Mean nearest-neighbour distance, band gap and net spin moment per atom of crystals that contain sodium

The mean nearest-neighbour distance, band gap and net spin moment per atom shown here for 8 crystals that contain sodium were not measured but calculated, with PBE as implemented in GPAW 26.7.0.

| crystal | mean nearest-neighbour distance (Å) | band gap (eV) | net moment per atom (μB) |
|---|---|---|---|
| NaMnSb (P4/nmm) | 2.91 | 0.0 | 1.3 |
| NaMnP (P4/nmm) | 2.51 | 0.0 | 0.5 |
| NaMnFeO4 (Imma) | 1.98 | 0.0 | 0.3 |
| Na2TiNiO4 (P2/m) | 2.10 | 0.9 | 0.2 |
| NaLi2CuMoSe4 (P-42m) | 2.54 | 0.0 | 0.2 |
| NaLaVO4 (I4mm) | 2.05 | 0.0 | 0.1 |
| NaMn2InTe4 (I-42m) | 2.77 | 1.1 | 0.0 |
| NaMn2InS4 (I-42m) | 2.45 | 1.6 | 0.0 |

The net spin moment per atom and the band gap tended to move in opposite directions: where the net spin moment per atom was larger, the band gap was usually smaller. This did not hold for Na2TiNiO4 and NaLaVO4. The net spin moment per atom of Na2TiNiO4, 0.2 μB, exceeded that of NaLaVO4, 0.1 μB, but the band gap of Na2TiNiO4 was larger, at 0.9 eV against 0.0 eV.